Using VASP 6.6.1 at the r2SCAN level, I obtained the band gap on the k-point mesh and net spin moment per atom of 13 crystals that contain silver, as listed below. The geometries come from a prior relaxation with PBE+U. A gap below 0.1 eV counts as zero. Unlike the other columns, the mean atomic mass comes from the formula and not from any calculation.

| crystal | mean atomic mass (u) | gap on the k-point mesh (eV) | net moment per atom (μB) |
|---|---|---|---|
| CaCrAgF6 (P-31c) | 35 | 2.71 | 0.333 |
| CrCdAgF6 (P-31c) | 43 | 2.23 | 0.333 |
| AlNiAg2F7 (Imma) | 39 | 2.19 | 0.000 |
| Li5CrAg3O6 (P6_3cm) | 34 | 0.96 | 0.133 |
| Cr3AlAg4O8 (C2/m) | 46 | 0.82 | 0.188 |
| Fe2Co3AgO8 (R3m) | 37 | 0.80 | 0.000 |
| NbFeAgO4 (P4_122) | 46 | 0.70 | 0.000 |
| Ti2V6AgO13 (P1) | 33 | 0.35 | 0.409 |
| Mn3FeAg2O8 (Pmc2_1) | 40 | 0.29 | 1.072 |
| NbMn3Ag2O8 (C2/m) | 43 | 0.00 | 0.286 |
| CoAg5Si2O8 (C2) | 49 | 0.00 | 0.249 |
| VAl3Ag4O8 (R-3m) | 43 | 0.00 | 0.120 |
| NaCr3AgO7 (Fmmm) | 33 | 0.00 | 0.500 |

The mean band gap on the k-point mesh is 0.39 eV among the 10 crystals that contain oxygen and 2.38 eV among the others. The net spin moment per atom and the band gap on the k-point mesh do not appear to be related in any clear way here. Whether all of these crystals can be made is not something these calculations show, and some exist only on paper.